Computed electron affinity, ionisation energy, surface energy and minimum direct gap across films that contain chlorine

The table lists the electron affinity, ionisation energy, surface energy and minimum direct gap of 14 films that contain chlorine. All values were calculated with PBEsol in GPAW 26.7.0.

```
crystal          crystal structure    film  electron affinity (eV)  ionisation energy (eV)  surface energy (J/m²)  minimum direct gap (eV)
Mg2BrCl3(11-20)              P-6m2   8.6 Å                    3.53                     6.7                  0.058                     3.17
Cs2TeCl6(111)                Fm-3m  12.0 Å                    3.38                     6.0                  0.059                     2.78
CuCl(11-20)               wurtzite   7.4 Å                    3.99                     5.3                  0.061                     1.36
CsRbCl2(110)                P4/mmm   6.7 Å                    1.14                     5.8                  0.097                     4.61
K2MgCl4(100)                I4/mmm   4.9 Å                    1.75                     6.5                  0.153                     5.07
PbCl2(110)                fluorite   9.8 Å                    3.35                     6.7                  0.157                     3.56
LiCl(001)                rock salt  12.7 Å                    1.14                     7.0                  0.174                     5.94
Li2BrCl(11-20)                P3m1   8.0 Å                    1.97                     7.2                  0.197                     5.26
Li4BrCl3(010)                 C2/m   3.6 Å                    1.84                     6.8                  0.261                     4.95
ZnCl2(110)                   I-42d   7.8 Å                    3.86                     7.7                  0.277                     3.80
BaCl2(10-10)                 P-62m  20.8 Å                    2.35                     6.8                  0.294                     4.49
Li2HCl(11-20)                 R-3m   8.3 Å                    1.79                     5.2                  0.354                     3.43
Sr2CN2Cl2(010)                C2/m   6.3 Å                    1.54                     4.7                  0.463                     3.12
Ca2SbCl(11-20)                P3m1   9.2 Å                    2.80                     4.1                  0.503                     1.29
```

In most cases, where the ionisation energy is higher, the minimum direct gap is larger. Not all pairs follow the trend. ZnCl2(110) has a higher ionisation energy than K2MgCl4(100) (7.7 eV vs. 6.5 eV). Its minimum direct gap is smaller, though: 3.80 eV vs. 5.07 eV. Group 1: the 4 crystals that contain lithium, mean minimum direct gap 4.90 eV. Group 2: all others, mean minimum direct gap 3.33 eV.